Mean nearest-neighbour distance and Debye temperature for a set of crystals of space group P-3m1

For 8 crystals of space group P-3m1, the mean nearest-neighbour distance and Debye temperature were calculated with GFN1-xTB in tblite, and the results are collected in the table.

| crystal | mean nearest-neighbour distance (Å) | elastic Debye temperature (K) |
|---|---|---|
| GeSn | 2.606 | 167.56 |
| SiSn5 | 2.707 | 179.97 |
| SiSn | 2.542 | 207.12 |
| Al2AsP | 2.545 | 333.27 |
| SiGe | 2.454 | 376.27 |
| Al3AsP2 | 2.546 | 432.63 |
| Ti3CN2 | 2.089 | 719.70 |
| SiC5 | 1.600 | 1534.96 |

On the whole, the crystals whose Debye temperature is higher are those whose mean nearest-neighbour distance is smaller. The trend does not hold everywhere. Compared with SiSn, Al3AsP2 has a higher Debye temperature (432.63 K against 207.12 K), but its mean nearest-neighbour distance is larger (2.546 Å against 2.542 Å). Taking the 3 crystals that contain tin as a group, their mean Debye temperature is 184.88 K. The remaining crystals average 679.37 K.